**Comparison of crystals of space group I-42d that contain tellurium by minimum direct gaps**

Listed are 7 crystals of space group I-42d that contain tellurium together with their minimum direct gaps. The numbers come from calculations with r2SCAN, run in GPAW. The crystal structures were relaxed beforehand with PBEsol, a different method from the one used for the values here. Unlike the other columns, the mean atomic mass comes from the formula alone and needs no calculation.

```
crystal,minimum direct gap (eV),mean atomic mass (u)
LiGaTe2,2.262,83
NaGaTe2,2.015,87
AlCuTe2,1.708,86
ZnCdTe2,1.563,108
GaCuTe2,0.790,97
GaAgTe2,0.751,108
InCuTe2,0.465,108
```

At 2.262 eV, LiGaTe2 tops the table in minimum direct gap, while InCuTe2 sits at the bottom with 0.465 eV. The mean atomic mass mostly runs against the minimum direct gap. Crystals whose minimum direct gap is larger generally show a lower mean atomic mass. There are exceptions, NaGaTe2 among them. Its minimum direct gap (2.015 eV) is larger than that of AlCuTe2 (1.708 eV), while its mean atomic mass (87 u) is higher than that of AlCuTe2 (86 u). Along the series AlCuTe2 1.708 eV, GaCuTe2 0.790 eV, InCuTe2 0.465 eV, only one element changes, moving down a group of the periodic table, and the minimum direct gap falls at every step.